For 20 films with (100) faces, the surface energy, density of states near the Fermi level and work function were calculated with PBEsol in GPAW 26.7.0. The results follow.

| crystal | crystal structure | film | surface energy (J/m²) | DOS within 0.2 eV of the Fermi level (states/eV per atom) | work function (eV) |
|---|---|---|---|---|---|
| AuBiTe4(100) | P2/m | 17.6 Å | 0.229 | 0.4 | 5.089 |
| Zr3Cu2Rh(100) | Cmmm | 4.5 Å | 1.717 | 1.3 | 3.684 |
| PtIrSiGe(100) | Pmn2_1 | 7.2 Å | 1.935 | 0.5 | 4.890 |
| NiAs2(100) | Pnnm | 4.7 Å | 1.603 | 0.6 | 4.809 |
| AlCu(100) | C2/m | 15.7 Å | 1.744 | 0.2 | 4.043 |
| VW3Si6Ge2(100) | C2/m | 7.9 Å | 2.330 | 0.6 | 4.449 |
| TiVNiGe(100) | Pmn2_1 | 6.3 Å | 1.983 | 1.1 | 4.471 |
| ZrHfN2(100) | Pmmn | 7.9 Å | 2.858 | 0.5 | 3.867 |
| WMoO4(100) | Cmmm | 3.5 Å | 1.860 | 0.8 | 5.795 |
| HfNbO4(100) | I-4m2 | 4.0 Å | 0.781 | 0.4 | 3.519 |
| YCo2Ge2(100) | I4/mmm | 7.8 Å | 2.005 | 0.9 | 4.318 |
| NiAg2Sn(100) | P4/nmm | 6.3 Å | 1.153 | 0.6 | 4.572 |
| In2Ni3Au(100) | I4mm | 5.8 Å | 1.344 | 0.9 | 4.618 |
| NiW2(100) | I4/mmm | 8.0 Å | 3.038 | 0.9 | 4.260 |
| InCu2Au2Sn(100) | I4mm | 4.0 Å | 1.012 | 0.5 | 4.377 |
| NiPdSiGe(100) | Pmn2_1 | 6.9 Å | 1.640 | 0.4 | 4.645 |
| TaWSi4(100) | C2/m | 16.0 Å | 2.465 | 0.4 | 4.303 |
| TaNbAsP(100) | Imm2 | 8.4 Å | 2.721 | 0.6 | 4.774 |
| BaPb(100) | Cmcm | 7.9 Å | 0.715 | 0.9 | 3.119 |
| LaPd2Ge2(100) | I4/mmm | 8.7 Å | 1.324 | 0.6 | 4.022 |

Knowing the density of states near the Fermi level of a crystal in this table says little about its surface energy. The 3 crystals that contain gold have a mean surface energy of 0.862 J/m², against 1.875 J/m² for the others. At the two ends of the range in surface energy stand NiW2(100), with 3.038 J/m², and AuBiTe4(100), with 0.229 J/m².